Worked example with crystals of space group Cm: density, formation energy and mean nearest-neighbour distance

Below you will find 9 crystals of space group Cm. Their density, formation energy and mean nearest-neighbour distance were calculated with LDA, and VASP was the program used. The column with the mean atomic mass is worked out from the formula and is not an output of the calculations.

```json
[
  {"crystal": "PdWSi", "density (g/cm³)": 12.57, "formation energy (eV/atom)": -0.16, "mean atomic mass (u)": 106, "mean nearest-neighbour distance (Å)": 2.506},
  {"crystal": "FeCoNi2", "density (g/cm³)": 9.44, "formation energy (eV/atom)": 0.00, "mean atomic mass (u)": 58, "mean nearest-neighbour distance (Å)": 2.413},
  {"crystal": "CrPdSeO", "density (g/cm³)": 7.80, "formation energy (eV/atom)": -0.76, "mean atomic mass (u)": 63, "mean nearest-neighbour distance (Å)": 2.059},
  {"crystal": "GaInCd3SnO8", "density (g/cm³)": 6.94, "formation energy (eV/atom)": -1.70, "mean atomic mass (u)": 55, "mean nearest-neighbour distance (Å)": 2.039},
  {"crystal": "Ga2Cd3SiO8", "density (g/cm³)": 6.57, "formation energy (eV/atom)": -1.87, "mean atomic mass (u)": 45, "mean nearest-neighbour distance (Å)": 1.921},
  {"crystal": "Cd3PbSe4", "density (g/cm³)": 6.51, "formation energy (eV/atom)": -0.45, "mean atomic mass (u)": 108, "mean nearest-neighbour distance (Å)": 2.633},
  {"crystal": "AlIn3Sb4", "density (g/cm³)": 5.51, "formation energy (eV/atom)": -0.08, "mean atomic mass (u)": 107, "mean nearest-neighbour distance (Å)": 2.724},
  {"crystal": "GePbS3", "density (g/cm³)": 5.23, "formation energy (eV/atom)": -0.31, "mean atomic mass (u)": 75, "mean nearest-neighbour distance (Å)": 2.395},
  {"crystal": "Si7Ge8C", "density (g/cm³)": 4.22, "formation energy (eV/atom)": 0.12, "mean atomic mass (u)": 49, "mean nearest-neighbour distance (Å)": 2.264}
]
```

The largest mean nearest-neighbour distance belongs to AlIn3Sb4, at 2.724 Å. At the other end sits Ga2Cd3SiO8, whose mean nearest-neighbour distance of 1.921 Å is the smallest in the table. One trend stands out: when the mean nearest-neighbour distance is larger, the mean atomic mass is in most cases higher too. Exceptions do occur, such as FeCoNi2 compared with CrPdSeO. With 2.413 Å against 2.059 Å, FeCoNi2 has the larger mean nearest-neighbour distance, but its mean atomic mass (58 u) is lower than that of CrPdSeO (63 u). With LDA, volumes are usually a little smaller than measured ones, so the densities are a little too high.